Calculations with MACE-MPA-0+D3(BJ) in MACE 0.3.16 were carried out for 9 crystals of space group P-3m1 that contain selenium, and the resulting Young's modulus, Poisson's ratio, elastic constant C12 and lattice parameter a are collected below.

| crystal | Young's modulus (GPa) | Poisson's ratio | C12 (GPa) | a (Å) |
|---|---|---|---|---|
| Zr2Hf3Se10 | 58.5 | 0.1812 | 13.8 | 3.7181 |
| GaInTeSe | 30.9 | 0.2699 | 16.9 | 4.0043 |
| GaInSe2 | 46.7 | 0.2689 | 27.3 | 3.9116 |
| ZrSn3Se8 | 43.7 | 0.2243 | 27.5 | 3.7895 |
| Bi4As2Se3 | 45.0 | 0.3239 | 32.6 | 4.1959 |
| Bi4P2Se3 | 41.5 | 0.3455 | 33.2 | 4.1465 |
| Bi4Sb2Se3 | 42.1 | 0.3266 | 33.7 | 4.3216 |
| SiSn3Se8 | 42.1 | 0.2633 | 33.8 | 3.7207 |
| WSeS | 83.2 | 0.2832 | 36.2 | 3.2106 |

Of the crystals listed, Bi4P2Se3 has the highest Poisson's ratio, at 0.3455, and Zr2Hf3Se10 the lowest, at 0.1812. Crystals with a higher Poisson's ratio tend to have a larger lattice parameter a as well, though not without exceptions. An exception is seen for WSeS and ZrSn3Se8: WSeS has the higher Poisson's ratio of the two (0.2832 against 0.2243), yet its lattice parameter a is smaller (3.2106 Å against 3.7895 Å). No steady trend in the Poisson's ratio is seen when one element is replaced by the next in its group: Bi4P2Se3 0.3455, Bi4As2Se3 0.3239, Bi4Sb2Se3 0.3266. Averaged over the 3 crystals that contain bismuth, the Poisson's ratio is 0.3320. For the remaining crystals the average is 0.2485.